The table lists the minimum direct gaps of 15 crystals that contain sulfur, calculated with LAK in VASP 6.6.1. These calculations used structures relaxed in advance with PBE. Unlike the other columns, the mean atomic mass is obtained directly from the formula and not from the calculations.

| crystal | structure | mean atomic mass (u) | minimum direct gap (eV) |
|---|---|---|---|
| Pb6SeS5 | P-3m1 | 123.5 | 1.101 |
| HgSO4 | F-43m | 49.4 | 2.298 |
| AlH3S3 | P2_12_12_1 | 18.0 | 3.439 |
| Cu3TeS3Cl | R3m | 56.2 | 1.150 |
| ZnCd5Se5S | Pm | 87.9 | 1.314 |
| Hg4PbS5 | Imm2 | 117.0 | 1.198 |
| ZnPb3Se2S2 | I4/mmm | 113.6 | 0.766 |
| GaInS3 | R3c | 56.1 | 1.252 |
| ZnPb2SeS2 | P3m1 | 103.8 | 1.449 |
| GaAgSeS | I2_12_12_1 | 72.2 | 1.361 |
| NaYbS2 | R-3m | 65.0 | 3.981 |
| Pb2SeS | R-3m | 131.4 | 1.093 |
| BaS2 | Cmmm | 67.2 | 2.223 |
| SiGeS4 | I-4 | 38.2 | 3.156 |
| CdZnS2 | R3m | 60.5 | 2.154 |

Where the mean atomic mass is higher, the minimum direct gap is mostly smaller. ZnPb2SeS2 and Cu3TeS3Cl are one exception. ZnPb2SeS2 has the higher mean atomic mass of the two, 103.8 u compared with 56.2 u, while its minimum direct gap, 1.449 eV, is larger than that of Cu3TeS3Cl, 1.150 eV. The minimum direct gap is largest for NaYbS2, at 3.981 eV, and smallest for ZnPb3Se2S2, at 0.766 eV.